For 18 films that contain copper, the density of states near the Fermi level, mean nearest-neighbour distance and surface energy were calculated with PBEsol, using the unnamed code, and are collected in the table below.

| crystal | crystal structure | film | DOS within 0.2 eV of the Fermi level (states/eV per atom) | mean nearest-neighbour distance (Å) | surface energy (J/m²) |
|---|---|---|---|---|---|
| ZnCuO2(110) | Pmma | 6.0 Å | 0.5 | 1.8848 | 0.98 |
| CoCu2(110) | C2/m | 7.1 Å | 0.9 | 2.3750 | 2.29 |
| CoCuAg2(010) | C2/m | 8.0 Å | 0.8 | 2.4960 | 1.31 |
| Al5Ni2Cu3(010) | Cm | 6.0 Å | 0.5 | 2.4206 | 1.73 |
| Ni2Cu3(10-11) | R-3m | 4.3 Å | 1.1 | 2.3711 | 2.30 |
| ThCu2Si2(100) | P4/nmm | 6.1 Å | 0.7 | 2.4997 | 1.68 |
| CoCu3(001) | C2/c | 3.5 Å | 0.9 | 2.3634 | 2.09 |
| Cu2SnTe3(010) | Imm2 | 19.3 Å | 0.1 | 2.5631 | 0.35 |
| CuAuSn8(010) | C222 | 5.8 Å | 0.4 | 2.7202 | 0.40 |
| Ni3Cu(111) | Cu3Au type | 8.1 Å | 1.4 | 2.4336 | 2.15 |
| Nb2Al3Cu(10-10) | P6_3/mmc | 13.3 Å | 0.5 | 2.5877 | 2.28 |
| Cu3Sn(001) | Pmmn | 9.6 Å | 0.4 | 2.5617 | 0.98 |
| Al4Ni5Cu(110) | P4/mmm | 6.1 Å | 0.6 | 2.4044 | 1.82 |
| CoCuSn2(11-20) | P-3m1 | 6.0 Å | 0.7 | 2.5237 | 1.31 |
| Sr2Cu3O5(100) | Cmmm | 5.8 Å | 0.4 | 1.9918 | 0.97 |
| Cu3Ge(10-11) | P6_3/mmc | 12.2 Å | 0.3 | 2.4825 | 1.43 |
| Zr2Cu(001) | I4/mmm | 11.0 Å | 1.6 | 2.7852 | 2.31 |
| Al2CuRh(010) | C2/m | 4.3 Å | 0.7 | 2.5042 | 1.91 |

With 2.31 J/m², the surface energy of Zr2Cu(001) is the highest in the table. The surface energy of Cu2SnTe3(010), 0.35 J/m², is the lowest. There is a general trend in the table. When the surface energy is higher, the density of states near the Fermi level is in most cases higher as well. An exception can be seen in Nb2Al3Cu(10-10) and CoCuAg2(010). With a surface energy of 2.28 J/m² against 1.31 J/m², Nb2Al3Cu(10-10) has the higher surface energy, and still its density of states near the Fermi level is lower: 0.5 states/eV per atom against 0.8 states/eV per atom for CoCuAg2(010). Averaged over the 4 crystals that contain tin, the surface energy comes to 0.76 J/m², compared with 1.80 J/m² for the rest. The surface energy of Nb2Al3Cu(10-10) (2.28 J/m²) is close to that of Zr2Cu(001) (2.31 J/m²). Their density of states near the Fermi level, however, differs clearly, at 0.5 states/eV per atom against 1.6 states/eV per atom.